### Lattice parameter a, band gap and density of states near the Fermi level calculated for crystals of space group P3m1 that contain phosphorus

Calculated values of the lattice parameter a, band gap and density of states near the Fermi level are reported for 7 crystals of space group P3m1 that contain phosphorus. GPAW was used throughout, with LDA as the method.

```
crystal   a (Å)  band gap (eV)  DOS within 0.2 eV of the Fermi level (states/eV per atom)
TaNbWP3   3.244           0.00                                                        0.4
NbPBr     3.361           0.00                                                        0.8
Ga2PN     3.497           0.00                                                        0.1
GaBAsP    3.538           0.00                                                        0.1
InB2As2P  3.556           0.00                                                        0.1
Ga3AsPN   3.671           0.00                                                        0.1
InBAsP    3.676           0.00                                                        0.1
```

The smallest lattice parameter a is obtained for TaNbWP3, with 3.244 Å, and the largest for InBAsP, with 3.676 Å. A larger lattice parameter a is generally accompanied by a lower density of states near the Fermi level, although the trend is not strict. This tendency does not hold for NbPBr and TaNbWP3. Although NbPBr has the larger lattice parameter a of the two (3.361 Å against 3.244 Å), its density of states near the Fermi level, 0.8 states/eV per atom, is higher than that of TaNbWP3, 0.4 states/eV per atom. A mean lattice parameter a of 3.610 Å is obtained for the 4 crystals that contain arsenic, and one of 3.367 Å for the remaining crystals.

With LDA, the calculated band gaps typically fall short of those obtained by measurement.